# Maximum atomic spin moment and surface energy across films with (110) faces that contain nickel

This table holds calculated values of the maximum atomic spin moment and surface energy for 12 films with (110) faces that contain nickel. The calculations were done in FLEUR MaX-R8.1 at the PBE level.

| crystal | crystal structure | film | max. spin moment of an atom (μB) | surface energy (J/m²) |
|---|---|---|---|---|
| Ni2AuIr(110) | Pmmm | 8.7 Å | 0.530 | 1.5 |
| NiAg2Pd(110) | Pmmm | 9.1 Å | 0.630 | 1.0 |
| Ni(110) | fcc | 11.2 Å | 0.799 | 2.3 |
| NiPt(110) | P4/mmm | 11.5 Å | 0.817 | 2.0 |
| Fe2CoNi(110) | Pmmm | 4.1 Å | 2.887 | 2.0 |
| FeCoNi2(110) | Pmm2 | 8.1 Å | 2.890 | 2.0 |
| Fe2NiCu(110) | P4/mmm | 7.1 Å | 2.928 | 2.0 |
| BeFeNi2(110) | P4/mmm | 7.2 Å | 2.947 | 2.4 |
| FeNi(110) | P4/mmm | 10.7 Å | 2.963 | 2.4 |
| FeNi2(110) | I4/mmm | 3.6 Å | 3.004 | 2.3 |
| MnNi2Ge(110) | Heusler | 8.2 Å | 3.774 | 1.3 |
| Mn2NiAu(110) | P4/mmm | 8.3 Å | 3.830 | 1.3 |

Mn2NiAu(110) has the largest maximum atomic spin moment of the table, 3.830 μB. At the other end is Ni2AuIr(110), with 0.530 μB. The maximum atomic spin moment does not follow the surface energy in any clear way across this table. If we separate out the 6 crystals that contain iron, their maximum atomic spin moment averages 2.937 μB. For the rest, the average is 1.730 μB.